## Results for crystals of space group Pm: mean nearest-neighbour distances

We ran PBEsol calculations in VASP for 18 crystals of space group Pm, and the table shows the resulting mean nearest-neighbour distances. Unlike the other columns, the mean atomic mass is worked out from the formula alone.

| crystal | mean nearest-neighbour distance (Å) | mean atomic mass (u) |
|---|---|---|
| Ge2BiSb3Te8 | 2.9405 | 124 |
| PdPt2RuSi2Ge2 | 2.4270 | 100 |
| Au2P3TeI2 | 2.5437 | 109 |
| RbYCdN2 | 2.3488 | 63 |
| LiCuBrCl | 2.3420 | 46 |
| CaCdBi4O12 | 2.1270 | 66 |
| MgZn7O8 | 1.9711 | 38 |
| CoPd4PtSiGe2 | 2.4330 | 95 |
| TaNb2VO10 | 1.8269 | 41 |
| Ti3PtSi4 | 2.4631 | 56 |
| TiNi2PdGe4 | 2.4303 | 70 |
| AlGa2InP3N | 2.1636 | 49 |
| Ti3NbSi3Ge | 2.5780 | 49 |
| Zr2CoNiSi4 | 2.3876 | 52 |
| Ga6Sb3AsP2 | 2.4628 | 77 |
| Ga2In2BiSbAs2 | 2.5592 | 106 |
| Zn3Cd3Te4Se2 | 2.5901 | 100 |
| Si5SnPbC5 | 1.9782 | 44 |

Of all entries, TaNb2VO10 has the smallest mean nearest-neighbour distance and Ge2BiSb3Te8 the largest, at 1.8269 Å and 2.9405 Å respectively. Looking at mean atomic mass and mean nearest-neighbour distance side by side, most crystals with a higher mean atomic mass also show a larger mean nearest-neighbour distance. An example that goes the other way: the mean atomic mass of PdPt2RuSi2Ge2 (100 u) is higher than that of Ti3NbSi3Ge (49 u), and still PdPt2RuSi2Ge2 has a smaller mean nearest-neighbour distance, 2.4270 Å compared with 2.5780 Å.